## Crystals of space group Cm that contain gold and their calculated lattice parameter c, volume per atom and density

The following table presents calculated values of the lattice parameter c, volume per atom and density for 8 crystals of space group Cm that contain gold. The calculations were performed in UPET with PET-OMAD-S. The column for the mean atomic mass is derived from the formula of each crystal rather than from the calculations.

\begin{tabular}{lrrrr}
\hline
crystal & c (Å) & volume per atom (Å³) & density (g/cm³) & mean atomic mass (u) \\
\hline
MgZnAu2Pt8 & 4.778 & 15.25 & 18.55 & 170.36 \\
InAu & 7.059 & 20.55 & 12.60 & 155.89 \\
In4NiAg6Au & 5.051 & 17.61 & 10.70 & 113.51 \\
Cu5AuSn4Bi2 & 5.098 & 19.83 & 9.82 & 117.29 \\
In3Au2PdSn6 & 5.796 & 24.75 & 8.70 & 129.76 \\
Sc2Nb2CuAu & 6.534 & 17.76 & 8.35 & 89.37 \\
Au2HgSnSe3S & 7.170 & 25.54 & 7.98 & 122.78 \\
K4AgAuSbAs & 6.144 & 30.84 & 4.43 & 82.24 \\
\hline
\end{tabular}

Crystals with a larger volume per atom tend to have a larger lattice parameter c as well, although the relation is not strict. Compared with Sc2Nb2CuAu, In3Au2PdSn6 has the larger volume per atom (24.75 Å³ against 17.76 Å³) and nevertheless the smaller lattice parameter c (5.796 Å against 6.534 Å), contrary to the tendency. The lattice parameter c ranges from 4.778 Å for MgZnAu2Pt8 to 7.170 Å for Au2HgSnSe3S.